Computed work function, mean nearest-neighbour distance and density of states near the Fermi level across films with (001) faces

The table lists work function, mean nearest-neighbour distance and density of states near the Fermi level for 9 films with (001) faces, calculated with PBEsol in VASP.

| crystal | crystal structure | film | work function (eV) | mean nearest-neighbour distance (Å) | DOS within 0.2 eV of the Fermi level (states/eV per atom) |
|---|---|---|---|---|---|
| Al4Cu(001) | Immm | 14.0 Å | 4.00 | 2.70 | 0.43 |
| TeSe(001) | P4/mmm | 9.4 Å | 4.38 | 2.79 | 0.56 |
| VW2(001) | Fmmm | 6.5 Å | 4.97 | 2.58 | 1.05 |
| Y(001) | fcc | 9.9 Å | 2.75 | 3.40 | 2.05 |
| Mg2Al3CdCu2(001) | – | 14 Å, Cd at the surface | 4.08 | 2.56 | 0.40 |
| ZrNb(001) | P2_1/m | 22.6 Å | 3.45 | 2.80 | 1.38 |
| Ta(001) | bcc | 4.9 Å | 3.82 | 2.72 | 0.80 |
| NbC(001) | rock salt | 13.3 Å | 3.79 | 2.17 | 0.33 |
| Zr2HfN3(001) | Immm | 4.8 Å | 3.19 | 2.20 | 0.62 |

Across the table, densities of states near the Fermi level and mean nearest-neighbour distances mostly rise together. Not every pair follows the rule. The density of states near the Fermi level of VW2(001) is higher than that of TeSe(001), 1.05 states/eV per atom against 0.56 states/eV per atom, yet its mean nearest-neighbour distance, 2.58 Å, is smaller than that of TeSe(001), 2.79 Å. Another case: Zr2HfN3(001) shows a higher density of states near the Fermi level than Al4Cu(001) does (0.62 states/eV per atom and 0.43 states/eV per atom), and still its mean nearest-neighbour distance, at 2.20 Å, is smaller than the 2.70 Å of Al4Cu(001). The largest mean nearest-neighbour distance belongs to Y(001) (3.40 Å), the smallest to NbC(001) (2.17 Å).